Project table of crystals that contain cobalt with density of states at the Fermi level and volume per atom

Below are calculated density of states at the Fermi level and volume per atom for 6 crystals that contain cobalt. The method throughout is PBEsol, and the code is VASP. No calculation is needed for the mean atomic mass: it follows from the chemical formula.

| crystal | structure | DOS at the Fermi level (states/eV per atom) | mean atomic mass (u) | volume per atom (Å³) |
|---|---|---|---|---|
| CoNi3Si4 | Pm | 0.252 | 43.4 | 11.7 |
| CoSi | rock salt | 0.660 | 43.5 | 12.2 |
| CoIr3Si4 | Pm | 0.436 | 93.5 | 13.3 |
| CoCu4Ru | P4/mmm | 1.362 | 69.0 | 13.7 |
| MnCoSb4 | P2/m | 0.440 | 100.2 | 20.2 |
| MgCoTe2 | P-4m2 | 0.968 | 84.6 | 27.4 |

There is a rough trend in the table: a larger volume per atom mostly comes with a higher mean atomic mass. An exception to watch for is CoCu4Ru. Its volume per atom of 13.7 Å³ is above the 13.3 Å³ of CoIr3Si4, and still its mean atomic mass (69.0 u) is lower than that of CoIr3Si4 (93.5 u). Of all the entries, MgCoTe2 has the largest volume per atom, at 27.4 Å³, and CoNi3Si4 has the smallest, at 11.7 Å³.